## Computed volume per atom and formation energy in crystals that contain tungsten

For 17 crystals that contain tungsten, the volume per atom and formation energy were calculated with PBE+D3(BJ), using VASP 6.6.1. The values are collected below.

| crystal | volume per atom (Å³) | formation energy (eV/atom) |
|---|---|---|
| WS3 (ReO3 type) | 25.131 | -0.07 |
| TaWTe3Se (Pm) | 23.800 | -0.28 |
| NbW3Te5Se3 (Pm) | 22.991 | -0.31 |
| HfW3Te2Se6 (Pmm2) | 21.834 | -0.52 |
| ReW3Te2Se6 (Pmm2) | 20.964 | -0.30 |
| Nb3WSe8 (Imm2) | 20.837 | -0.77 |
| TaWSe4 (Pmmn) | 20.554 | -0.67 |
| Ti3WMo2Se12 (P-62m) | 20.345 | -0.80 |
| Ta3WSe5S3 (Pm) | 20.144 | -0.88 |
| V2W2TeSe7 (P3m1) | 20.067 | -0.55 |
| WMoSe4 (P-3m1) | 19.802 | -0.62 |
| VW3Se8 (P3m1) | 19.780 | -0.58 |
| Zr2WMoS8 (P3m1) | 19.346 | -1.13 |
| TaNbW2Se4S4 (P-6m2) | 19.252 | -0.87 |
| ZrW2S6 (P3m1) | 18.452 | -1.04 |
| NbW3Se2S6 (P3m1) | 18.233 | -0.89 |
| NbWMo2S8 (P-6m2) | 17.595 | -1.02 |

No crystal here has a volume per atom above that of WS3, which is 25.131 Å³, and none has one below that of NbWMo2S8, which is 17.595 Å³. The formation energy and the volume per atom tend to go together. A higher formation energy usually comes with a larger volume per atom. Compare V2W2TeSe7 and Nb3WSe8: the formation energy is -0.55 eV/atom for V2W2TeSe7 and -0.77 eV/atom for Nb3WSe8, while the volume per atom is 20.067 Å³ and 20.837 Å³. So here the higher formation energy goes with the smaller volume per atom. The tendency also breaks for VW3Se8 and Ti3WMo2Se12. The formation energy is higher for VW3Se8 (-0.58 eV/atom) than for Ti3WMo2Se12 (-0.80 eV/atom), yet the volume per atom is smaller for VW3Se8 (19.780 Å³) than for Ti3WMo2Se12 (20.345 Å³). The mean volume per atom is 21.931 Å³ for the 5 crystals that contain tellurium and 19.956 Å³ for those that do not.